Computed mean nearest-neighbour distance, density of states near the Fermi level, Young's modulus and band gap for a set of crystals of four elements

The table lists the mean nearest-neighbour distance, density of states near the Fermi level, Young's modulus and band gap of 10 crystals of four elements, which I calculated with PBEsol in VASP.

```
crystal     structure  mean nearest-neighbour distance (Å)  DOS within 0.2 eV of the Fermi level (states/eV per atom)  Young's modulus (GPa)  band gap (eV)
InAuPdSn         P3m1                                2.733                                                       0.49                     66          0.000
TiNb3CN3          R3m                                2.152                                                       0.39                    438          0.000
TaAl5CuMo      P4/mmm                                2.673                                                       0.42                    233          0.000
TaNb2CN2         P3m1                                2.213                                                       0.40                    516          0.000
ZnPb2Te2S       P-3m1                                2.906                                                       0.03                     48          0.000
GaIn2Te2Se       P3m1                                2.935                                                       0.39                     51          0.000
SrMg2ZnIn        I4mm                                2.878                                                       0.61                     35          0.000
TaAlCoCu         P4mm                                2.505                                                       0.62                    222          0.000
ZrHfNi4Si4       Cmmm                                2.369                                                       0.53                    229          0.000
VWSi2Ge2       P4/mmm                                2.615                                                       0.32                    362          0.000
```

At the top of the range in Young's modulus is TaNb2CN2 with 516 GPa, at the bottom SrMg2ZnIn with 35 GPa. Broadly, the mean nearest-neighbour distance falls as the Young's modulus rises across the table, though not in every case. TaAl5CuMo and TaAlCoCu go against this. TaAl5CuMo has the higher Young's modulus of the two (233 GPa against 222 GPa), but its mean nearest-neighbour distance of 2.673 Å is larger than the 2.505 Å of TaAlCoCu.

Band gaps calculated with PBEsol are usually smaller than measured ones.